### Calculated mean nearest-neighbour distance and surface energy of films with (111) faces

Using UPET, the mean nearest-neighbour distance and surface energy were calculated at the PET-OMat-S level for 11 films with (111) faces, and the values are summarised in the following table.

```
crystal,crystal structure,film,mean nearest-neighbour distance (Å),surface energy (J/m²)
Au(111),fcc,11.8 Å,2.93,0.626
LaPd3(111),Cu3Au type,7.2 Å,2.91,1.000
ScAl3(111),Cu3Au type,11.8 Å,2.87,1.129
Pd(111),fcc,20.1 Å,2.78,1.267
CoPt3(111),Cu3Au type,8.8 Å,2.68,1.573
Ag2Ru(111),antifluorite,3.6 Å,2.62,0.769
VPt3(111),Cu3Au type,4.5 Å,2.58,1.472
Al3Co(111),Cu3Au type,10.9 Å,2.57,0.862
MnNi3(111),Cu3Au type,8.2 Å,2.49,2.059
Ni(111),fcc,4.0 Å,2.42,2.018
Fe(111),bcc,6.4 Å,2.38,2.778
```

A higher surface energy is, on the whole, accompanied by a smaller mean nearest-neighbour distance. ScAl3(111) and Ag2Ru(111) depart from this pattern: with 1.129 J/m² against 0.769 J/m², ScAl3(111) has the higher surface energy, yet its mean nearest-neighbour distance of 2.87 Å is larger than the 2.62 Å found for Ag2Ru(111). Au(111) shows the largest mean nearest-neighbour distance (2.93 Å) and Fe(111) the smallest (2.38 Å).